## Calculated maximum gap near the Fermi level and maximum atomic spin moment for point defects in crystals that contain iodine

For 10 point defects in crystals that contain iodine, maximum gap near the Fermi level and maximum atomic spin moment were computed at the PBE+D3(BJ) level with GPAW 26.7.0, as listed below.

```
crystal    crystal structure                                            defect  max. gap near the Fermi level (eV)  max. spin moment of an atom (μB)
MgPbI4                 P-3m1                      Pb vacancy, cell of 23 atoms                                 2.5                              0.00
BeI2                    Ibam                                             10% B                                 2.3                              0.11
BiSI                    Pnma                Bi-on-S antisite, cell of 24 atoms                                 0.7                              0.12
Sb4Se3SI4                 Pm  Se-on-I antisite (site 3 of 4), cell of 24 atoms                                 1.2                              0.13
TiPI                    P3m1                         S-doped, cell of 27 atoms                                 0.6                              0.14
SbI3Cl8                  P-1                                          16.7% Se                                 0.6                              0.16
ZrZnI6                    R3                  I interstitial, cell of 33 atoms                                 0.4                              0.22
SbSeI                   Pnma                                          12.5% Te                                 0.8                              0.25
CdHgI2Br2              P-4m2                        Te-doped, cell of 24 atoms                                 0.4                              0.35
NbSbI4Cl4               Imm2  Nb-on-I antisite (1-fold site), cell of 30 atoms                                 0.3                              0.65
```

Where the maximum gap near the Fermi level is larger, the maximum atomic spin moment is usually smaller. The trend breaks for SbSeI with 12.5% Te and S-doped TiPI. Although the maximum gap near the Fermi level of SbSeI with 12.5% Te is larger, at 0.8 eV against 0.6 eV, its maximum atomic spin moment of 0.25 μB is larger than the 0.14 μB of S-doped TiPI.